For 10 crystals that contain gadolinium we compute the net spin moments per atom with r2SCAN+rVV10, using VASP 6.6.1, and collect the results in the table below. The geometries rest on PBE, with which we relax each crystal before the calculations reported here. We derive the mean atomic mass from the formula alone, not from the calculations.

| crystal | structure | mean atomic mass (u) | net moment per atom (μB) |
|---|---|---|---|
| Gd3SbC | Pm-3m | 121.10 | 4.46 |
| Gd2YSbC | P4/mmm | 107.44 | 2.98 |
| GdY2SbC | P4/mmm | 93.77 | 1.49 |
| Gd2O3 | P6/mmm | 72.50 | 2.80 |
| GdYO2 | R3m | 69.54 | 1.97 |
| LaGdO3 | P3m1 | 68.83 | 1.40 |
| GdTiSO2 | P4/mmm | 53.84 | 1.38 |
| GdAlO3 | R-3c | 46.45 | 1.40 |
| GdAlO3 | cubic perovskite | 46.45 | 1.40 |
| GdYAl2O6 | R32 | 39.61 | 0.70 |

On the whole, the mean atomic mass grows with the net spin moment per atom, although the trend admits exceptions. One exception concerns GdAlO3 (R-3c) and GdTiSO2: GdAlO3 (R-3c) has the larger net spin moment per atom, 1.40 μB compared with 1.38 μB, but its mean atomic mass, 46.45 u, is lower than the 53.84 u of GdTiSO2.

Whether every crystal considered here can be made lies beyond what such calculations show. A few exist only on paper.